For 8 crystals with the hcp structure, the Drude plasma energy, elastic constant C33 and shear modulus below were calculated with PBEsol in GPAW.

<table>
<tr><th>crystal</th><th>Drude plasma energy (eV)</th><th>C33 (GPa)</th><th>shear modulus (GPa)</th></tr>
<tr><td>Ti</td><td>3.94</td><td>201.85</td><td>45.6</td></tr>
<tr><td>Tl</td><td>7.92</td><td>66.01</td><td>5.8</td></tr>
<tr><td>Os</td><td>8.61</td><td>887.31</td><td>282.9</td></tr>
<tr><td>Cd</td><td>8.05</td><td>48.53</td><td>22.1</td></tr>
<tr><td>Na</td><td>6.04</td><td>15.97</td><td>3.0</td></tr>
<tr><td>Pb</td><td>8.94</td><td>61.45</td><td>11.3</td></tr>
<tr><td>Ru</td><td>8.92</td><td>700.92</td><td>215.6</td></tr>
<tr><td>Be</td><td>5.74</td><td>373.56</td><td>154.9</td></tr>
</table>

Across these entries, shear modulus and Drude plasma energy vary without a clear connection. The highest Drude plasma energy belongs to Pb, the lowest to Ti.